### Computed surface energy and density of states near the Fermi level of films that contain germanium

For 20 films that contain germanium, the surface energy and density of states near the Fermi level given below were computed with VASP at the PBE level.

```json
[
  {"crystal": "WGe2(001)", "crystal structure": "I4/mmm", "film": "4.1 Å", "surface energy (J/m²)": 1.39, "DOS within 0.2 eV of the Fermi level (states/eV per atom)": 1.214},
  {"crystal": "YGe(010)", "crystal structure": "Cmcm", "film": "5.4 Å", "surface energy (J/m²)": 0.99, "DOS within 0.2 eV of the Fermi level (states/eV per atom)": 1.008},
  {"crystal": "Ti2SiGe3(100)", "crystal structure": "C2", "film": "4.3 Å", "surface energy (J/m²)": 1.17, "DOS within 0.2 eV of the Fermi level (states/eV per atom)": 0.789},
  {"crystal": "Ta3Si5Ge(001)", "crystal structure": "C2", "film": "6.6 Å", "surface energy (J/m²)": 2.34, "DOS within 0.2 eV of the Fermi level (states/eV per atom)": 0.772},
  {"crystal": "ScAuGe(100)", "crystal structure": "P4/nmm", "film": "7.1 Å", "surface energy (J/m²)": 0.79, "DOS within 0.2 eV of the Fermi level (states/eV per atom)": 0.730},
  {"crystal": "NiPtGe(100)", "crystal structure": "I-4m2", "film": "7.7 Å", "surface energy (J/m²)": 1.29, "DOS within 0.2 eV of the Fermi level (states/eV per atom)": 0.729},
  {"crystal": "Co3PdGe4(100)", "crystal structure": "C2/m", "film": "17.3 Å", "surface energy (J/m²)": 1.71, "DOS within 0.2 eV of the Fermi level (states/eV per atom)": 0.710},
  {"crystal": "WMoSi2Ge2(010)", "crystal structure": "Amm2", "film": "7.0 Å", "surface energy (J/m²)": 1.88, "DOS within 0.2 eV of the Fermi level (states/eV per atom)": 0.693},
  {"crystal": "TiSiGe(001)", "crystal structure": "C2/c", "film": "10.9 Å", "surface energy (J/m²)": 1.66, "DOS within 0.2 eV of the Fermi level (states/eV per atom)": 0.688},
  {"crystal": "PdGe(001)", "crystal structure": "Pnma", "film": "9.5 Å", "surface energy (J/m²)": 1.17, "DOS within 0.2 eV of the Fermi level (states/eV per atom)": 0.513},
  {"crystal": "SrNi2Ge2(100)", "crystal structure": "I4/mmm", "film": "6.3 Å", "surface energy (J/m²)": 0.99, "DOS within 0.2 eV of the Fermi level (states/eV per atom)": 0.501},
  {"crystal": "Ni3Si2Ge(001)", "crystal structure": "Pmmn", "film": "4.8 Å", "surface energy (J/m²)": 1.27, "DOS within 0.2 eV of the Fermi level (states/eV per atom)": 0.486},
  {"crystal": "YAlGe(100)", "crystal structure": "Cmcm", "film": "6.1 Å", "surface energy (J/m²)": 1.16, "DOS within 0.2 eV of the Fermi level (states/eV per atom)": 0.481},
  {"crystal": "Pt2SiGe(010)", "crystal structure": "Pmc2_1", "film": "12.1 Å", "surface energy (J/m²)": 1.59, "DOS within 0.2 eV of the Fermi level (states/eV per atom)": 0.450},
  {"crystal": "WSiGe(001)", "crystal structure": "C2/m", "film": "12.2 Å", "surface energy (J/m²)": 1.25, "DOS within 0.2 eV of the Fermi level (states/eV per atom)": 0.437},
  {"crystal": "W3Si4Ge2(010)", "crystal structure": "Fmm2", "film": "20.8 Å", "surface energy (J/m²)": 1.88, "DOS within 0.2 eV of the Fermi level (states/eV per atom)": 0.429},
  {"crystal": "Zr2SiGe(010)", "crystal structure": "P2_1/m", "film": "5.8 Å", "surface energy (J/m²)": 1.61, "DOS within 0.2 eV of the Fermi level (states/eV per atom)": 0.420},
  {"crystal": "CoNiSiGe(010)", "crystal structure": "Pmc2_1", "film": "17.7 Å", "surface energy (J/m²)": 1.86, "DOS within 0.2 eV of the Fermi level (states/eV per atom)": 0.380},
  {"crystal": "Pd2SiGe(001)", "crystal structure": "P2_1/m", "film": "18.9 Å", "surface energy (J/m²)": 1.09, "DOS within 0.2 eV of the Fermi level (states/eV per atom)": 0.365},
  {"crystal": "Si2Ge3Sn2C(010)", "crystal structure": "Cm", "film": "9.7 Å", "surface energy (J/m²)": 0.37, "DOS within 0.2 eV of the Fermi level (states/eV per atom)": 0.327}
]
```

The present results reveal no clear association between surface energy and density of states near the Fermi level. The mean density of states near the Fermi level is 0.520 states/eV per atom for the 12 crystals that contain silicon and 0.736 states/eV per atom for all others.